Crystals of four elements and their calculated volume per atom, density and minimum direct gap

The table lists the volume per atom, density and minimum direct gap of 11 crystals of four elements, as calculated with PBE in GPAW 26.7.0. The column of mean atomic masses is taken from the formulas and does not stem from the calculations.

```
crystal	structure	volume per atom (Å³)	mean atomic mass (u)	density (g/cm³)	minimum direct gap (eV)
K2ZrZnSe4	F-43m	44.5	68.84	2.567	1.3
CsKPdBr4	Pmmm	40.3	85.43	3.523	1.3
CuHgSBr	Pmma	25.2	94.03	6.194	0.5
MgZn3Se2S2	Pm	22.6	55.31	4.070	1.6
Al2Ga2AsP3	Pm	21.7	45.16	3.448	1.4
Ba3Zr2TiO9	P-3m1	14.4	52.42	6.060	2.7
SrCaTi2O6	Fm-3m	12.0	31.94	4.417	1.9
ZrSi4GeN8	I-4	11.0	27.73	4.173	2.3
HfSi4GeN8	I-4	11.0	33.97	5.112	2.3
CaZrAl2O6	R32	10.2	28.13	4.596	3.7
HfAl2GeO6	P4/mmm	10.0	40.11	6.651	2.4
```

Where the minimum direct gap is larger, the volume per atom is, as a rule, smaller. An exception is formed by Ba3Zr2TiO9 and ZrSi4GeN8: the minimum direct gap of Ba3Zr2TiO9 (2.7 eV) is larger than that of ZrSi4GeN8 (2.3 eV), yet its volume per atom (14.4 Å³) is larger than that of ZrSi4GeN8 (11.0 Å³). Averaged over the 4 crystals that contain oxygen, the minimum direct gap is 2.7 eV. For the other crystals the average is 1.5 eV. Slightly too low densities are usually obtained with PBE, since its volumes are slightly larger than measured.